The 8 crystals of space group P6_3/mmc considered here were each calculated with PBEsol+D3, using GPAW 26.7.0, and their lattice parameter a and formation energy are collected in the table.

| crystal | a (Å) | formation energy (eV/atom) |
|---|---|---|
| CaCuP | 3.967 | -0.905 |
| CaCuAs | 4.116 | -0.827 |
| SrAl2P2 | 3.857 | -0.746 |
| SrAl2As2 | 3.995 | -0.670 |
| KZnP | 4.018 | -0.459 |
| GaTe | 4.043 | -0.316 |
| SrAl2Bi2 | 4.437 | -0.283 |
| KCuP | 3.848 | -0.217 |

With a formation energy of -0.217 eV/atom, KCuP stands at the top of the set. CaCuP stands at the bottom, with -0.905 eV/atom. For the crystals listed, formation energy and lattice parameter a appear to be unrelated, at least in any clear way.